### Densities of states near the Fermi level in crystals of two elements

The densities of states near the Fermi level of 9 crystals of two elements follow. They were calculated with CP2K 2026.2, using optB88-vdW. Before these calculations, the structures were relaxed with PBEsol. Mean atomic mass comes from the chemical formula alone, not from the calculations.

```
crystal	DOS within 0.2 eV of the Fermi level (states/eV per atom)	mean atomic mass (u)
Zr3Au (Pm-3n)	1.08	117.66
HfTi (Pmm2)	0.89	113.18
TiCu (P4/nmm)	0.60	55.71
TiAg (P4/nmm)	0.57	77.87
Al2Mo (CdI2 type)	0.56	49.97
CuSe2 (Pnnm)	0.49	73.83
MoN (NiAs type)	0.47	54.98
Zn2Al3 (Immm)	0.35	42.34
NbN (wurtzite)	0.31	53.46
```

Of all entries, Zr3Au has the highest density of states near the Fermi level: 1.08 states/eV per atom. At the other end is NbN, with 0.31 states/eV per atom. In most cases a higher mean atomic mass goes with a higher density of states near the Fermi level. This is a tendency, not a law. An exception: MoN has a higher mean atomic mass than Al2Mo (54.98 u against 49.97 u). Its density of states near the Fermi level is lower all the same (0.47 states/eV per atom against 0.56 states/eV per atom).